Young's modulus, density and Poisson's ratio for a set of crystals that contain oxygen

The following table contains the Young's modulus, density and Poisson's ratio of 10 crystals that contain oxygen. All values are calculated, using PBE+D3(BJ) in VASP.

```
crystal,Young's modulus (GPa),density (g/cm³),Poisson's ratio
CdSnO2 (I4mm),49.7,5.94,0.3970
WMoO4 (P-6m2),148.9,8.27,0.2682
HfO2 (CdI2 type),103.4,8.37,0.2509
ZnSn5O6 (Pm),54.9,5.97,0.2484
LuScI2O2 (P4mm),62.7,6.57,0.2431
AlIO (Pmmn),78.0,4.94,0.2291
LaYI2O2 (Imma),56.4,5.78,0.2163
AlClO (Pmmn),83.6,2.91,0.2148
SrMg3O4 (Pm-3m),219.4,3.92,0.2135
AlOF (Pmmn),133.8,3.38,0.1868
```

HfO2 shows the highest density, 8.37 g/cm³, whereas AlClO shows the lowest, 2.91 g/cm³. There is a general tendency for the density to be higher in crystals whose Poisson's ratio is higher. Comparing CdSnO2 with HfO2 gives a counterexample. The Poisson's ratio is higher for CdSnO2 (0.3970 against 0.2509), while the density is lower (5.94 g/cm³ against 8.37 g/cm³). Averaged over the 3 crystals that contain aluminium, the density is 3.74 g/cm³. For the others the average is 6.40 g/cm³. For HfO2 and ZnSn5O6 the Poisson's ratio is 0.2509 and 0.2484, nearly equal, whereas the density is clearly different, 8.37 g/cm³ and 5.97 g/cm³.